## Crystals that contain yttrium and their bulk modulus and density

For 12 crystals that contain yttrium we ran PET-OMat-S calculations in UPET 0.3.1. The table shows the resulting bulk modulus and density. The mean atomic mass does not come out of the calculations but follows from the chemical formula.

```
crystal,mean atomic mass (u),bulk modulus (GPa),density (g/cm³)
Ca2Y2As2C (P-6m2),60.0,56.7,3.826
LaY3Al8 (I-42d),51.8,72.1,4.106
Y3Al2GaN6 (P3m1),39.5,125.8,4.484
CaY2TeSe3 (Pm),83.2,37.9,4.540
Y6AlGaC2 (P4/mmm),65.4,77.0,4.703
YMgGe (P6_3/mmc),61.9,62.2,4.715
YSc2N3 (Immm),36.8,174.4,4.840
Y5Ga2N7 (R3m),48.7,112.4,4.878
Y2CdSe4 (spinel),86.6,51.3,4.894
YScGa2N4 (Pm),41.2,133.8,4.901
Y3Sc3GaN7 (R3m),40.7,171.6,5.348
YCoO3 (Pnma),39.2,164.3,6.203
```

If you compare pairs of crystals, the one with the higher mean atomic mass mostly has the lower bulk modulus. Not every pair follows this. For Y6AlGaC2 the mean atomic mass is 65.4 u and the bulk modulus is 77.0 GPa. For Ca2Y2As2C they are 60.0 u and 56.7 GPa. So the higher mean atomic mass here comes with the higher bulk modulus. Among these crystals, YSc2N3 has the highest bulk modulus (174.4 GPa) and CaY2TeSe3 the lowest (37.9 GPa). The mean bulk modulus is 159.9 GPa for the 3 crystals that contain scandium and 84.4 GPa for all others.